### Films that contain silicon and their ionisation energy, electron affinity, surface energy relative to the bulk and H2 and minimum direct gap

This table contains 10 films that contain silicon. Their ionisation energy, electron affinity, surface energy relative to the bulk and H2 and minimum direct gap were computed with PBE in CP2K.

```
crystal          crystal structure              film  ionisation energy (eV)  electron affinity (eV)  surface energy against bulk and H2 (J/m²)  minimum direct gap (eV)
SiC(10-10)                wurtzite   8.0 Å, H-capped                   4.967                   1.908                                     -0.059                     3.22
Si3Sn(11-20)                   R3m   4.1 Å, H-capped                   5.142                   2.976                                      0.115                     2.17
SiGe(110)              zinc blende   6.0 Å, H-capped                   4.813                   3.143                                      0.231                     1.67
SiGe2(100)                    C2/m   6.0 Å, H-capped                   4.611                   3.150                                      0.239                     1.49
SiGe5(11-20)                  P3m1   6.1 Å, H-capped                   4.695                   3.414                                      0.306                     1.53
SiGe2Sn3(11-20)               P3m1   4.3 Å, H-capped                   5.090                   3.491                                      0.274                     1.88
Si4Ge(100)                    C2/m  11.3 Å, H-capped                   4.734                   3.540                                      0.203                     1.23
Si3Ge(001)                    C2/m  20.0 Å, H-capped                   4.399                   3.598                                      0.448                     1.00
SiGe4Sn(11-20)                P3m1   6.1 Å, H-capped                   4.748                   3.603                                      0.284                     1.47
SiGe2Sn(001)                  C2/m  14.2 Å, H-capped                   4.546                   4.102                                      0.521                     0.60
```

As a rule, crystals whose electron affinity is larger have a smaller minimum direct gap. One departure is seen for SiGe2Sn3(11-20), whose electron affinity of 3.491 eV is larger than the 3.150 eV of SiGe2(100), while its minimum direct gap of 1.88 eV is larger than the 1.49 eV of SiGe2(100). Values of minimum direct gap extend from 0.60 eV, calculated for SiGe2Sn(001), up to 3.22 eV, calculated for SiC(10-10).